Table of crystals that contain silicon with density of states near the Fermi level, mean nearest-neighbour distance and density

This table holds density of states near the Fermi level, mean nearest-neighbour distance and density of 20 crystals that contain silicon. None of it is measured. I calculated everything with AM05 in VASP 6.6.1.

```
crystal        structure  DOS within 0.2 eV of the Fermi level (states/eV per atom)  mean nearest-neighbour distance (Å)  density (g/cm³)
CaSi2               R-3m                                                       0.25                               2.6230            2.431
BaMgSi            P4/nmm                                                       0.11                               3.0071            3.829
BaAlSi             P-6m2                                                       0.57                               2.8327            3.949
TiNbSi4           I4/mmm                                                       0.64                               2.5538            4.347
TiSi                Cmmm                                                       0.53                               2.6204            4.503
SiSn                  Cm                                                       0.07                               2.4907            4.545
CoNiSi4           P4/mmm                                                       0.18                               2.2967            5.064
SnGeSiC               Cm                                                       0.31                               2.0937            5.330
ZrTiWSi6              P2                                                       0.26                               2.5450            6.362
Si2Ge2PbC           P3m1                                                       0.28                               2.2740            6.371
V6SiGe              Pm-3                                                       1.40                               2.3577            6.594
HfTi2MoSi4            Pm                                                       0.55                               2.4766            6.777
TaSiC2            P6_3mc                                                       0.34                               1.9546            7.962
PdSi               P2_13                                                       0.32                               2.5580            8.043
Hf3TiSi4            Cmmm                                                       0.27                               2.5865            8.084
LiPd2Si          Heusler                                                       0.42                               2.5421            8.137
Ta3Si5Ge              Cm                                                       0.27                               2.6634            9.591
CoPtSi2           Pmc2_1                                                       0.23                               2.2879            9.935
TaNiSi      half-Heusler                                                       0.71                               2.4255           10.118
PtSi               P2_13                                                       0.22                               2.4400           12.738
```

The density and the density of states near the Fermi level show no clear connection here. Of all entries, V6SiGe has the highest density of states near the Fermi level (1.40 states/eV per atom) and SiSn the lowest (0.07 states/eV per atom).